Results for elemental crystals: basal-plane Drude plasma energy and product of resistivity and mean free path

Below are 8 elemental crystals with their basal-plane Drude plasma energy and product of resistivity and mean free path, each calculated with LDA using FLEUR MaX-R8.1. We took the structures as relaxed with PBEsol and did not relax them again.

| crystal | basal-plane Drude plasma energy (eV) | resistivity × mean free path (×10⁻¹⁶ Ω m²) |
|---|---|---|
| Os | 8.1 | 5.5 |
| Ti | 3.9 | 11.3 |
| Cd | 7.8 | 12.1 |
| Sc | 3.3 | 8.6 |
| Lu | 3.8 | 9.3 |
| Ru | 8.6 | 4.6 |
| Be | 6.0 | 19.7 |
| Hf | 4.2 | 13.5 |

In this table there is no clear relation between the product of resistivity and mean free path and the basal-plane Drude plasma energy. Of all the crystals listed, Ru has the highest basal-plane Drude plasma energy (8.6 eV) and Sc the lowest (3.3 eV).